Computed heat capacity at 300 K, density and volume per atom of crystals that contain osmium

The table lists the heat capacity at 300 K, density and volume per atom of 10 crystals that contain osmium, calculated at the PET-OMAD-S level with UPET 0.3.1.

<table>
<tr><th>crystal</th><th>structure</th><th>isobaric heat capacity at 300 K (J/(K·mol of atoms))</th><th>density (g/cm³)</th><th>volume per atom (Å³)</th></tr>
<tr><td>OsO2</td><td>rutile</td><td>18.1</td><td>11.70</td><td>10.5</td></tr>
<tr><td>Al4Co3Os</td><td>Im-3m</td><td>22.0</td><td>8.28</td><td>11.9</td></tr>
<tr><td>Al4Ru3Os</td><td>Im-3m</td><td>22.5</td><td>9.44</td><td>13.2</td></tr>
<tr><td>Al4Ni3Os</td><td>Im-3m</td><td>22.6</td><td>8.04</td><td>12.2</td></tr>
<tr><td>RuOs3Si4</td><td>Im-3m</td><td>22.7</td><td>12.95</td><td>12.6</td></tr>
<tr><td>RuOsSi2</td><td>P4/mmm</td><td>22.7</td><td>11.55</td><td>12.5</td></tr>
<tr><td>Ru3OsSi4</td><td>Im-3m</td><td>22.7</td><td>10.14</td><td>12.4</td></tr>
<tr><td>Os7Re</td><td>P-6m2</td><td>23.8</td><td>22.59</td><td>13.9</td></tr>
<tr><td>Nb3Os</td><td>Pm-3n</td><td>23.9</td><td>11.62</td><td>16.8</td></tr>
<tr><td>OsRe</td><td>Pmma</td><td>24.0</td><td>22.01</td><td>14.2</td></tr>
</table>

In general, the volume per atom is larger where the heat capacity at 300 K is higher, although the relation is not strict. One departure from the trend concerns Ru3OsSi4 and Al4Ru3Os: the heat capacity at 300 K of Ru3OsSi4 is higher (22.7 J/(K·mol of atoms) versus 22.5 J/(K·mol of atoms)), yet its volume per atom (12.4 Å³) is smaller than that of Al4Ru3Os (13.2 Å³). Os7Re and Nb3Os are almost identical in heat capacity at 300 K, with 23.8 J/(K·mol of atoms) and 23.9 J/(K·mol of atoms), but differ markedly in volume per atom: 13.9 Å³ against 16.8 Å³. The heat capacity at 300 K ranges from 18.1 J/(K·mol of atoms) for OsO2 to 24.0 J/(K·mol of atoms) for OsRe.